### Young's modulus, transverse speed of sound and density for a set of crystals of three elements

The table lists the Young's modulus, transverse speed of sound and density of 15 crystals of three elements, calculated with PET-OMat-S in UPET.

| crystal | Young's modulus (GPa) | transverse speed of sound (km/s) | density (g/cm³) |
|---|---|---|---|
| Al2PN (P-4m2) | 174 | 5.03 | 2.7 |
| VSnS4 (Cmmm) | 88 | 2.93 | 3.9 |
| Ti5Al10Mo (P4mm) | 171 | 4.17 | 4.0 |
| ZnGeP2 (I-42d) | 123 | 3.52 | 4.1 |
| CrGeTe2 (P-3m1) | 62 | 1.98 | 6.1 |
| Cd3SeS2 (P-3m1) | 83 | 2.30 | 6.1 |
| SrRhAs (P6_3/mmc) | 68 | 2.04 | 6.2 |
| Ti2Nb4C3 (P-3m1) | 165 | 3.04 | 6.7 |
| GaIn3Bi4 (P-43m) | 34 | 1.39 | 6.7 |
| Zr2VN3 (P-3m1) | 319 | 4.26 | 6.9 |
| Zr2NbGe6 (C222) | 194 | 3.27 | 7.4 |
| InSnBi (I4mm) | 16 | 0.83 | 8.3 |
| TaNbP2 (Pc) | 282 | 3.60 | 8.7 |
| CoPt3Si4 (Pm) | 199 | 2.62 | 10.9 |
| TiAlPt2 (P4/mmm) | 166 | 2.20 | 12.8 |

The transverse speed of sound ranges from 0.83 km/s for InSnBi to 5.03 km/s for Al2PN. A higher transverse speed of sound tends to go with a higher Young's modulus. One exception is ZnGeP2. Its transverse speed of sound is higher than that of CoPt3Si4, 3.52 km/s against 2.62 km/s, but its Young's modulus is lower, 123 GPa against 199 GPa. Al2PN is a further exception: its transverse speed of sound is higher than that of TaNbP2 (5.03 km/s against 3.60 km/s), yet its Young's modulus is lower (174 GPa against 282 GPa). Averaged over the 3 crystals that contain phosphorus, the transverse speed of sound is 4.05 km/s, against 2.59 km/s for the others.